Computed values of minimum direct gaps for crystals of space group P4/mmm

The table below lists the minimum direct gaps of 11 crystals of space group P4/mmm, as calculated with rSCAN in Quantum ESPRESSO 7.5. All structures used here had been relaxed beforehand, with r2SCAN. The column of mean atomic masses was derived from the formulas, not from the calculations.

```
crystal,mean atomic mass (u),minimum direct gap (eV)
WMoO6,47,0.5
Mg3BN3,18,0.9
Sr2ScNbO6,41,1.3
Ca2ScNbO6,31,1.8
BaSrHfTiO6,55,2.5
BaSrTi2O6,42,2.5
Ba2HfTiO6,60,2.9
Ba3ZrHf2O9,67,4.0
BaSrZrHfO6,59,4.1
BaSrHf2O6,68,4.1
BaSrZr2O6,50,4.1
```

For the 7 crystals that contain barium, the minimum direct gap averages 3.5 eV. The remaining crystals average 1.1 eV. On the whole, a higher mean atomic mass is accompanied by a larger minimum direct gap, though some exceptions occur.

Exceptions do occur. For WMoO6, a mean atomic mass of 47 u is found together with a minimum direct gap of 0.5 eV, and for Ca2ScNbO6, a mean atomic mass of 31 u together with a minimum direct gap of 1.8 eV. Thus WMoO6 has the higher mean atomic mass, but its minimum direct gap is smaller. The same is observed for Ba2HfTiO6 relative to BaSrZr2O6: with 60 u against 50 u, the mean atomic mass of Ba2HfTiO6 is higher, and yet its minimum direct gap is smaller, at 2.9 eV compared with 4.1 eV.